**Films that contain selenium: minimum direct gap, ionisation energy and electron affinity**

Below are 10 films that contain selenium with their minimum direct gap, ionisation energy and electron affinity, each calculated with PBEsol using PySCF. The structures were relaxed beforehand with PBE.

```
crystal              crystal structure                     film  minimum direct gap (eV)  ionisation energy (eV)  electron affinity (eV)
In2CdSe4(101)                    I-42m                   10.6 Å                     0.95                   5.790                    4.84
Hg3TeSeS(11-20)                   P3m1                    6.7 Å                     0.76                   5.231                    4.47
BiSeI(010)                        Pnma                    6.3 Å                     1.39                   5.485                    4.10
Cs3RbAg2Au6Se6(010)                  –  11 Å, Ag at the surface                     0.93                   4.559                    3.64
KSbSe2(001)                       P2/c                   12.5 Å                     0.97                   4.971                    4.00
Cd2SeS(11-20)                     P3m1                    8.6 Å                     1.67                   5.925                    4.26
Cd3Te2Se(010)                     Imm2                    6.9 Å                     1.52                   5.414                    3.89
CdSe(110)                  zinc blende                   13.2 Å                     1.04                   5.749                    4.71
BaAg2SnSe4(001)                   I222                   12.9 Å                     0.49                   4.881                    4.39
GeSn2Te2Se(11-20)                 P3m1                    6.5 Å                     0.82                   4.710                    4.22
```

The minimum direct gap ranges from 0.49 eV for BaAg2SnSe4(001) to 1.67 eV for Cd2SeS(11-20). Crystals with a larger minimum direct gap mostly have a higher ionisation energy. Compare Cd3Te2Se(010) and In2CdSe4(101): the minimum direct gap is 1.52 eV against 0.95 eV, the ionisation energy 5.414 eV against 5.790 eV, so Cd3Te2Se(010) combines a larger minimum direct gap with an ionisation energy that is lower. The 4 crystals that contain cadmium have a mean minimum direct gap of 1.29 eV, the others one of 0.89 eV.